# Table of band gaps for crystals that contain oxygen

For 9 crystals that contain oxygen, we calculated the band gaps with RPBE, using the unnamed code. The results are collected in the table. The column with the mean atomic mass was not calculated in the simulations but taken from the formula of each crystal.

| crystal | structure | band gap (eV) | mean atomic mass (u) |
|---|---|---|---|
| Na2O | antifluorite | 1.83 | 20.66 |
| SiO2 | rutile | 4.83 | 20.03 |
| BaZrO3 | cubic perovskite | 3.29 | 55.31 |
| Ag2O | Pn-3m | 0.00 | 77.25 |
| BeO | wurtzite | 7.70 | 12.51 |
| MgO2H2 | P-3m1 | 3.42 | 11.66 |
| ZrO2 | P4_2/nmc | 4.05 | 41.07 |
| MgAl2O4 | spinel | 5.04 | 20.32 |
| ZrO2 | fluorite | 3.41 | 41.07 |

If you compare the mean atomic mass and the band gap column, you will see that a higher mean atomic mass mostly goes with a smaller band gap. MgAl2O4 and MgO2H2 go against this tendency. The mean atomic mass is 20.32 u for MgAl2O4 and 11.66 u for MgO2H2, so it is higher for MgAl2O4, but the band gap of MgAl2O4 is larger: 5.04 eV compared with 3.42 eV.

Na2O and MgAl2O4 have nearly the same mean atomic mass (20.66 u and 20.32 u), but their band gap differs clearly: 1.83 eV against 5.04 eV. The band gap ranges from 0.00 eV for Ag2O to 7.70 eV for BeO. As a rule, RPBE gives band gaps smaller than those found in measurements.